This table collects calculated minimum direct gap and mean nearest-neighbour distance for 12 crystals of space group R-3c, obtained with optB88-vdW as implemented in SIESTA. Unlike the other columns, the mean atomic mass follows from the formula alone and was not calculated.

```
crystal  mean atomic mass (u)  minimum direct gap (eV)  mean nearest-neighbour distance (Å)
MgCO3                    16.9                     5.46                                 1.47
CaCO3                    20.0                     4.96                                 1.52
Al2O3                    20.4                     5.83                                 1.88
AlF3                     21.0                     7.85                                 1.83
ZnCO3                    25.1                     4.74                                 1.47
GaF3                     31.7                     4.73                                 1.93
YAlO3                    32.8                     5.08                                 1.98
CdCO3                    34.5                     3.68                                 1.51
LaAlO3                   42.8                     3.95                                 2.04
InF3                     43.0                     3.81                                 2.11
Rh2O3                    50.8                     0.86                                 2.05
Sr3As2                   82.5                     0.99                                 3.07
```

Where the minimum direct gap is larger, the mean atomic mass is in most cases lower. Compared with MgCO3, AlF3 has the larger minimum direct gap (7.85 eV against 5.46 eV), but its mean atomic mass, 21.0 u, is higher than the 16.9 u of MgCO3. Replacing one element by the next heavier member of its group lowers the minimum direct gap each time: AlF3 7.85 eV, GaF3 4.73 eV, InF3 3.81 eV. For minimum direct gap, the extremes are AlF3 with 7.85 eV and Rh2O3 with 0.86 eV. Taking only the 4 crystals that contain aluminium, the mean minimum direct gap comes to 5.68 eV. The remaining crystals give 3.65 eV.